The table below lists effective hole mass, Debye temperature, volume per atom and Poisson's ratio for 6 crystals of space group C2/m, all calculated with PBEsol in the unnamed code.

```
crystal     hole mass (mₑ)  elastic Debye temperature (K)  volume per atom (Å³)  Poisson's ratio
CaMgSe2              0.389                         214.38                  27.5           0.3715
Cs3La2LuS6           0.683                         234.67                  29.9           0.2663
Nb2Mn2O7             1.497                         266.50                  13.8           0.4278
Mg2V2O7              2.037                         527.97                  12.0           0.3274
Al4SnO8              4.361                         682.60                  10.6           0.2782
Sc4AlGaN6            0.432                         825.37                  10.5           0.2299
```

Cs3La2LuS6 comes out on top for volume per atom with 29.9 Å³, while Sc4AlGaN6 sits at the bottom with 10.5 Å³. In most cases a larger volume per atom goes along with a lower Debye temperature. Cs3La2LuS6 and CaMgSe2 are a case where it does not hold. Cs3La2LuS6 has 29.9 Å³ for volume per atom and CaMgSe2 has 27.5 Å³, yet the Debye temperature of Cs3La2LuS6 is higher, at 234.67 K against 214.38 K. Crystals that contain oxygen (3 of them) average 12.1 Å³ in volume per atom, compared with 22.6 Å³ for the remainder.